Table of density and volume per atom for 15 crystals of two elements. The calculations were done in SevenNet with SevenNet-0. Mean atomic mass is worked out from the formula, not computed in the runs.

```json
[
  {"crystal": "Pt4Ru", "structure": "I4/mmm", "density (g/cm³)": 19.0, "volume per atom (Å³)": 15.429, "mean atomic mass (u)": 176.28},
  {"crystal": "WMo", "structure": "Cmme", "density (g/cm³)": 14.4, "volume per atom (Å³)": 16.130, "mean atomic mass (u)": 139.90},
  {"crystal": "PbBi", "structure": "R-3m", "density (g/cm³)": 10.9, "volume per atom (Å³)": 31.819, "mean atomic mass (u)": 208.09},
  {"crystal": "Ni3Pd", "structure": "Fm-3m", "density (g/cm³)": 9.7, "volume per atom (Å³)": 12.064, "mean atomic mass (u)": 70.62},
  {"crystal": "NiGe", "structure": "CsCl type", "density (g/cm³)": 8.5, "volume per atom (Å³)": 12.839, "mean atomic mass (u)": 65.66},
  {"crystal": "V3Mo2", "structure": "R-3m", "density (g/cm³)": 8.0, "volume per atom (Å³)": 14.377, "mean atomic mass (u)": 68.95},
  {"crystal": "PdTe2", "structure": "CdI2 type", "density (g/cm³)": 7.8, "volume per atom (Å³)": 25.641, "mean atomic mass (u)": 120.54},
  {"crystal": "Fe3B", "structure": "Pnma", "density (g/cm³)": 7.5, "volume per atom (Å³)": 9.822, "mean atomic mass (u)": 44.59},
  {"crystal": "Al3Ni2", "structure": "P-3m1", "density (g/cm³)": 4.8, "volume per atom (Å³)": 13.778, "mean atomic mass (u)": 39.67},
  {"crystal": "Zn3P2", "structure": "P4_2/nmc", "density (g/cm³)": 4.5, "volume per atom (Å³)": 18.920, "mean atomic mass (u)": 51.62},
  {"crystal": "SnS2", "structure": "Fd-3m", "density (g/cm³)": 4.1, "volume per atom (Å³)": 24.473, "mean atomic mass (u)": 60.94},
  {"crystal": "NaSb", "structure": "P2_1/c", "density (g/cm³)": 3.9, "volume per atom (Å³)": 30.576, "mean atomic mass (u)": 72.38},
  {"crystal": "SrSi", "structure": "Cmcm", "density (g/cm³)": 3.4, "volume per atom (Å³)": 27.886, "mean atomic mass (u)": 57.85},
  {"crystal": "Si3C5", "structure": "P3m1", "density (g/cm³)": 3.3, "volume per atom (Å³)": 9.073, "mean atomic mass (u)": 18.04},
  {"crystal": "Si11Ge3", "structure": "Imm2", "density (g/cm³)": 3.0, "volume per atom (Å³)": 21.026, "mean atomic mass (u)": 37.63}
]
```

Roughly speaking, density follows mean atomic mass: a higher mean atomic mass mostly goes with a higher density. Compare NaSb with Fe3B: mean atomic mass is 72.38 u and 44.59 u, density is 3.9 g/cm³ and 7.5 g/cm³. So NaSb has the higher mean atomic mass but the lower density. The lower density of NaSb comes from its atoms taking up more room: 30.576 Å³ per atom for NaSb, 9.822 Å³ for Fe3B. That outweighs the heavier atoms, since density is mean atomic mass over volume per atom. Mean density: 3.2 g/cm³ for the 3 crystals that contain silicon, 8.6 g/cm³ for all others.